Listed below are 14 crystals that contain tin with their formation energy, density and volume per atom, all calculated with MS-PBEl in VASP.

| crystal | structure | formation energy (eV/atom) | density (g/cm³) | volume per atom (Å³) |
|---|---|---|---|---|
| V6AlSn | Pm-3 | -0.13 | 6.48 | 14.5 |
| BaSc2SnO6 | P4/mmm | -2.27 | 5.19 | 14.1 |
| SnO2 | fluorite | -1.35 | 7.53 | 11.1 |
| AuSn4 | Ccce | -0.12 | 8.87 | 25.2 |
| ZrSnO4 | I4_1/a | -2.43 | 6.49 | 11.7 |
| BaAl2SnO6 | P4/mmm | -2.18 | 6.20 | 10.9 |
| V6SiSn | Pm-3 | -0.26 | 6.71 | 14.0 |
| TiSnO4 | I-4m2 | -2.27 | 4.93 | 13.0 |
| Cd4Ge3SnAs8 | C2 | -0.09 | 5.43 | 26.5 |
| V2Sn | I4/mmm | -0.14 | 7.77 | 15.7 |
| In7Au4Sn | P-43m | -0.30 | 10.04 | 23.6 |
| Zr3SnO8 | I-42m | -2.92 | 6.20 | 11.6 |
| BaFe2SnO6 | P4/mmm | -1.42 | 6.49 | 11.9 |
| V6GeSn | Pm-3 | -0.25 | 7.25 | 14.2 |

Across the table, volume per atom mostly increases along with formation energy, so a higher formation energy tends to mean a larger volume per atom. Consider SnO2 and BaSc2SnO6. Although the formation energy of SnO2 is higher (-1.35 eV/atom against -2.27 eV/atom), its volume per atom is smaller: 11.1 Å³ against 14.1 Å³.

Also against the trend: BaAl2SnO6 has a higher formation energy than ZrSnO4 (-2.18 eV/atom vs. -2.43 eV/atom) but a smaller volume per atom (10.9 Å³ vs. 11.7 Å³). Cd4Ge3SnAs8 has the highest formation energy in the table, at -0.09 eV/atom, and Zr3SnO8 the lowest, at -2.92 eV/atom.